## Calculated effective hole mass and band gap for crystals that contain silicon

This table holds the calculated effective hole mass and band gap of 6 crystals that contain silicon. The calculations were done in GPAW at the LDA level. Before these calculations, all structures were relaxed with PBE+D3(BJ). The mean atomic mass is taken from the formula of each crystal rather than from the calculations.

| crystal | structure | mean atomic mass (u) | hole mass (mₑ) | band gap (eV) |
|---|---|---|---|---|
| Si3As2O9 | P6_3/m | 27.01 | 3.1 | 4.614 |
| SiS2 | P2_1/c | 30.74 | 1.3 | 2.722 |
| SiPCl | Ima2 | 31.50 | 1.0 | 1.305 |
| SiGeCO2 | C222_1 | 28.94 | 1.0 | 2.016 |
| SiSnS4 | P2/m | 45.84 | 0.6 | 0.426 |
| SiGe5AsP5 | Cm | 51.75 | 0.3 | 0.308 |

On the whole, a larger band gap tends to come with a larger effective hole mass.